Calculated formation energy, band gap and volume per atom of crystals that contain boron

The table below lists the calculated formation energy, band gap and volume per atom of 11 crystals that contain boron, obtained with PBEsol+D3 in SIESTA. Mean atomic masses need no calculation of this kind, since they follow from the formula.

\begin{tabular}{lrrrrr}
\hline
crystal & structure & mean atomic mass (u) & formation energy (eV/atom) & band gap (eV) & volume per atom (Å³) \\
\hline
B4Sb3As & I-42m & 60.43 & 0.27 & 0.84 & 16.9 \\
GaAg2BTe4 & I-4 & 100.83 & 0.04 & 0.97 & 26.5 \\
GaAg2BTe3Se & P1 & 94.76 & -0.03 & 1.01 & 24.7 \\
GaAg2BTe2Se2 & C2 & 88.68 & -0.10 & 0.96 & 23.8 \\
GaAg2BTeSe3 & P1 & 82.60 & -0.17 & 0.98 & 22.1 \\
Al3BAs4 & P-43m & 48.93 & -0.23 & 0.67 & 20.4 \\
MgB2Br8 & P-3m1 & 62.29 & -0.90 & 1.96 & 28.7 \\
MgB2Cl8 & P-3m1 & 29.96 & -1.22 & 3.28 & 23.4 \\
BSbO4 & P6\_422 & 32.76 & -1.39 & 1.91 & 14.6 \\
Al3BN4 & P-43m & 18.47 & -1.47 & 3.21 & 9.2 \\
LaB2ClO4 & P-1 & 32.50 & -2.95 & 4.61 & 13.0 \\
\hline
\end{tabular}

At the top of the range stands MgB2Br8, with a volume per atom of 28.7 Å³. At the bottom stands Al3BN4, with 9.2 Å³. If the rows are compared pairwise, the one with the higher mean atomic mass usually also has the larger volume per atom.

B4Sb3As runs against this trend. Its mean atomic mass is higher than that of MgB2Cl8 (60.43 u against 29.96 u), yet its volume per atom is smaller (16.9 Å³ against 23.4 Å³). The 4 crystals that contain tellurium have a mean volume per atom of 24.3 Å³. The others average 18.0 Å³.